This table contains calculated mean nearest-neighbour distance and density for 14 crystals of space group R-3m. Method: PBE. Program: VASP. Unlike the other quantities, the mean atomic mass requires no calculation beyond the formula.

| crystal | mean nearest-neighbour distance (Å) | density (g/cm³) | mean atomic mass (u) |
|---|---|---|---|
| Li | 3.06 | 0.57 | 7 |
| CaMgO2 | 2.24 | 3.38 | 24 |
| ScAlN2 | 2.13 | 4.15 | 25 |
| VS | 2.50 | 4.46 | 42 |
| Sn2SeS3 | 2.63 | 4.52 | 69 |
| SrCdF4 | 2.41 | 5.00 | 46 |
| MnCoS2 | 2.42 | 5.05 | 44 |
| AlCu | 2.61 | 5.44 | 45 |
| Zn4SnSe5 | 2.71 | 6.18 | 78 |
| Cd2TeS | 2.86 | 6.45 | 96 |
| Ca2Hg3Sn | 3.18 | 8.17 | 133 |
| InBi | 3.48 | 8.89 | 162 |
| La2AgAu4Pb | 3.06 | 11.99 | 173 |
| AuPd | 2.85 | 15.19 | 152 |

Crystals with a higher mean atomic mass tend to have a higher density. The tendency does not hold in every case. Compare Sn2SeS3 and MnCoS2: the former has the higher mean atomic mass (69 u against 44 u), but its density is lower (4.52 g/cm³ against 5.05 g/cm³). That Sn2SeS3 is less dense than MnCoS2 despite heavier atoms is due to the volume per atom, which is 25.282 Å³ in Sn2SeS3 and 14.622 Å³ in MnCoS2. Across the table, the density ranges from 0.57 g/cm³ for Li to 15.19 g/cm³ for AuPd.